# Effective hole mass and minimum direct gap of single layers

The table lists the effective hole mass and minimum direct gap of 8 single layers, calculated with LDA in Quantum ESPRESSO. Structural relaxation preceded these calculations and was performed with PBE+D3(BJ).

| crystal | hole mass (mₑ) | minimum direct gap (eV) |
|---|---|---|
| ZrNCl | 3.6 | 2.1 |
| GaSe | 3.0 | 2.0 |
| MoSeS | 0.7 | 1.7 |
| Ge2CO2 | 0.7 | 1.6 |
| MoS2 | 0.6 | 1.8 |
| WSeS | 0.5 | 1.8 |
| HfIN | 0.4 | 2.1 |
| WS2 | 0.4 | 1.9 |

The minimum direct gap does not vary in any consistent way with the effective hole mass among these crystals.